### Project table of crystals that contain bismuth with mean nearest-neighbour distance and band gap

For this entry we calculated the mean nearest-neighbour distance and band gap of 10 crystals that contain bismuth, using AM05 as implemented in Quantum ESPRESSO 7.5. Keep in mind that the mean atomic mass is fixed by the formula and is not an output of the calculations.

```
crystal     structure  mean nearest-neighbour distance (Å)  band gap (eV)  mean atomic mass (u)
Bi7Sb             R3m                               3.0333            0.0                198.08
Au2SnBi         P-6m2                               2.8259            0.0                180.41
BiSe        rock salt                               3.0332            0.0                143.98
Cs2TlBiCl6      Fm-3m                               3.0051            2.1                 89.19
Ba2TaBiO6       Fm-3m                               2.2318            2.6                 76.06
BiVO4        I4_1/amd                               1.8298            2.6                 53.99
LiBiO3           R-3c                               1.9606            0.7                 52.78
LaAl2BiO6      P4/mmm                               2.0383            2.9                 49.78
YV2BiO8         I-4m2                               1.8201            2.8                 43.98
Li2NbBiO6         R-3                               1.9831            1.4                 41.18
```

The mean band gap is 2.2 eV among the 6 crystals that contain oxygen and 0.5 eV among the rest. Crystals with a larger band gap tend to have a lower mean atomic mass, though this is a tendency and not a strict rule. An exception to watch for is Ba2TaBiO6. Its band gap of 2.6 eV is above the 1.4 eV of Li2NbBiO6, and still its mean atomic mass (76.06 u) is higher than that of Li2NbBiO6 (41.18 u). Cs2TlBiCl6 and LiBiO3 likewise do not follow the tendency. Although Cs2TlBiCl6 has the larger band gap of the two (2.1 eV versus 0.7 eV), Cs2TlBiCl6 has a higher mean atomic mass, with 89.19 u versus 52.78 u for LiBiO3.

Expect band gaps from AM05 to be smaller than measured ones in most cases.